**Table of density and volume per atom, crystals that contain carbon**

Calculations with PBEsol in VASP 6.6.1 were carried out for 11 crystals that contain carbon. The table gives the resulting density and volume per atom.

| crystal | density (g/cm³) | volume per atom (Å³) |
|---|---|---|
| CaC2 (rutile) | 2.108 | 16.8 |
| MgCdC12 (P6/mmm) | 2.788 | 11.9 |
| Al8BC5 (R-3m) | 2.880 | 11.8 |
| Si6SnC (Cm) | 3.386 | 18.3 |
| Si10Ge5C (P1) | 3.525 | 19.3 |
| Ge5C (Imm2) | 5.584 | 18.6 |
| Ge3C (P3m1) | 5.623 | 17.0 |
| GeC (P-6m2) | 5.754 | 12.2 |
| Nb6C5 (C2/m) | 7.808 | 11.9 |
| Nb4CN3 (P-6m2) | 8.203 | 10.8 |
| ThGa2C (R-3m) | 8.569 | 18.6 |

Of the crystals in the table, Si10Ge5C has the largest volume per atom (19.3 Å³) and Nb4CN3 the smallest (10.8 Å³). Comparing the volume per atom with the density across the table reveals no clear pattern. The density equals the mean atomic mass divided by the volume per atom. With the mass in u and the volume in Å³, the quotient is multiplied by 1.6605 to give g/cm³. For Si6SnC and ThGa2C the volume per atom is 18.3 Å³ and 18.6 Å³, nearly equal, whereas the density is clearly different, 3.386 g/cm³ and 8.569 g/cm³.